## Results for point defects in crystals that contain chlorine: gap between filled and empty levels and maximum atomic spin moment

This report covers 9 point defects in crystals that contain chlorine. For each of them I calculated the gap between filled and empty levels and maximum atomic spin moment with PBE in CP2K, and the table gives the values. The crystal structures used here had already been relaxed with r2SCAN before I ran these calculations.

| crystal | crystal structure | defect | gap between filled and empty levels (eV) | max. spin moment of an atom (μB) |
|---|---|---|---|---|
| RbNiCl3 | P6_3/mmc | Cl vacancy, cell of 29 atoms | 0.31 | 1.44 |
| KNaCl2 | P4/mmm | Se-doped, cell of 32 atoms | 0.43 | 0.93 |
| SrCl2 | fluorite | Ag-doped, cell of 24 atoms | 0.00 | 0.20 |
| Li6VCl8 | Fm-3m | Li vacancy, cell of 29 atoms | 0.00 | 2.64 |
| LaCl3 | P6_3/m | Cl vacancy, cell of 23 atoms | 0.51 | 0.38 |
| Rb2SnBr3Cl3 | Fmm2 | Cl interstitial, cell of 37 atoms | 0.29 | 0.47 |
| CsCl | rock salt | Cl vacancy, cell of 31 atoms | 0.06 | 0.16 |
| Na3ClO | Pm-3m | Se-doped, cell of 40 atoms | 0.00 | 0.28 |
| LiCl | rock salt | Mg-doped, cell of 54 atoms | 0.34 | 0.97 |

As far as these results go, there is no clear link between gap between filled and empty levels and maximum atomic spin moment.